The change in volume per atom and distance to the site's neighbours of point defects in crystals that contain cobalt

This table covers 6 point defects in crystals that contain cobalt. The change in volume per atom and distance to the site's neighbours shown for each were computed with PET-OMat-S+D3(BJ), and the runs were done in UPET 0.3.1.

| crystal | crystal structure | defect | change in volume (%) | mean distance to neighbours (Å) |
|---|---|---|---|---|
| Co4Si3Ge | R3 | In-doped, cell of 32 atoms | 2.008 | 2.63 |
| NaYCo4O8 | F-43m | Mn-doped, cell of 28 atoms | 1.425 | 1.95 |
| ZnCoO3 | R-3 | Ga-doped, cell of 40 atoms | -0.428 | 1.93 |
| CoSi | P2_13 | Zn-doped, cell of 32 atoms | 0.737 | 2.55 |
| CoSb3 | Im-3 | Pt-doped, cell of 32 atoms | 1.942 | 2.64 |
| CoGe | P2_13 | Fe-doped, cell of 32 atoms | 0.019 | 2.62 |

Of all the crystals listed, In-doped Co4Si3Ge has the largest change in volume per atom (2.008 %) and Ga-doped ZnCoO3 the smallest (-0.428 %). On the whole, a larger change in volume per atom goes with a larger distance to the site's neighbours, but not in every case. One exception is Mn-doped NaYCo4O8, with a change in volume per atom of 1.425 % and a distance to the site's neighbours of 1.95 Å, compared with Fe-doped CoGe, with a change in volume per atom of 0.019 % and a distance to the site's neighbours of 2.62 Å. Its change in volume per atom is larger, but its distance to the site's neighbours is smaller.